Crystals that contain lithium: longitudinal speed of sound, elastic constant C11 and elastic constant C33

Using UPET with PET-OMat-S, we calculated the longitudinal speed of sound, elastic constant C11 and elastic constant C33 of 9 crystals that contain lithium. The table summarises these values.

| crystal | longitudinal speed of sound (km/s) | C11 (GPa) | C33 (GPa) |
|---|---|---|---|
| Li4GaH4 (I4/m) | 6.46 | 66.2 | 75.7 |
| CaLi3MnP3 (R-3) | 5.81 | 76.1 | 84.7 |
| LiIn3Pt2 (R3m) | 3.17 | 98.9 | 94.8 |
| Li2MnCo3O8 (R3m) | 6.48 | 237.2 | 170.9 |
| Li3PO4 (I-42m) | 7.33 | 121.1 | 100.5 |
| LiNbO3 (R-3) | 5.35 | 194.0 | 109.5 |
| Li2Zn2AsP (R3m) | 5.51 | 125.9 | 132.8 |
| Li3NbO4 (I-42m) | 5.78 | 86.8 | 87.6 |
| Li4NiRu3O8 (R-3m) | 5.40 | 171.2 | 195.9 |

The highest elastic constant C11 in the table belongs to Li2MnCo3O8 (237.2 GPa). The lowest elastic constant C11 belongs to Li4GaH4 (66.2 GPa). There is a general tendency for the elastic constant C33 to be higher in crystals whose elastic constant C11 is higher. Compare Li2MnCo3O8 with Li4NiRu3O8. Although the elastic constant C11 of Li2MnCo3O8 (237.2 GPa) is higher than that of Li4NiRu3O8 (171.2 GPa), the elastic constant C33 of Li2MnCo3O8 (170.9 GPa) is lower than that of Li4NiRu3O8 (195.9 GPa). For the 5 crystals that contain oxygen, the mean elastic constant C11 comes to 162.1 GPa. The remaining crystals average 91.8 GPa.